**Computed elastic constant C44, elastic constant C12 and mean nearest-neighbour distance of selected crystals of three elements**

Calculations with SevenNet-0 in SevenNet provided the elastic constant C44, elastic constant C12 and mean nearest-neighbour distance of the 11 crystals of three elements in the table. Values of the mean atomic mass were obtained from the formula, not from the calculations.

| crystal | C44 (GPa) | C12 (GPa) | mean atomic mass (u) | mean nearest-neighbour distance (Å) |
|---|---|---|---|---|
| TaAsO5 (P4/nmm) | 46.8 | 70.7 | 47.98 | 1.743 |
| V2W3C5 (P-6m2) | 107.0 | 243.4 | 71.35 | 2.158 |
| Ta4CN (P31m) | 81.0 | 228.0 | 124.97 | 2.174 |
| Sc3InN4 (R-3m) | 78.4 | 123.0 | 38.21 | 2.263 |
| TaNbN (P4/nmm) | 46.7 | 223.6 | 95.95 | 2.264 |
| BaSnO2 (R3m) | 19.9 | 63.1 | 72.01 | 2.271 |
| MnNi4Ge3 (I4/mmm) | 41.2 | 166.7 | 63.45 | 2.528 |
| Ca3GeO (Pm-3m) | 33.2 | 36.6 | 41.77 | 2.566 |
| In2TeO (R-3m) | 21.4 | 110.7 | 93.31 | 2.673 |
| Gd3TiC (Pm-3m) | 23.3 | 31.8 | 106.33 | 2.711 |
| YbPbTe2 (R-3m) | 25.7 | 17.3 | 158.86 | 3.211 |

With 243.4 GPa, the elastic constant C12 of V2W3C5 is the highest in the set. With 17.3 GPa, that of YbPbTe2 is the lowest. In general, the elastic constant C44 is higher where the elastic constant C12 is higher. One deviation concerns BaSnO2 and YbPbTe2: with 63.1 GPa against 17.3 GPa, BaSnO2 has the higher elastic constant C12, yet its elastic constant C44, 19.9 GPa, is lower than the 25.7 GPa of YbPbTe2.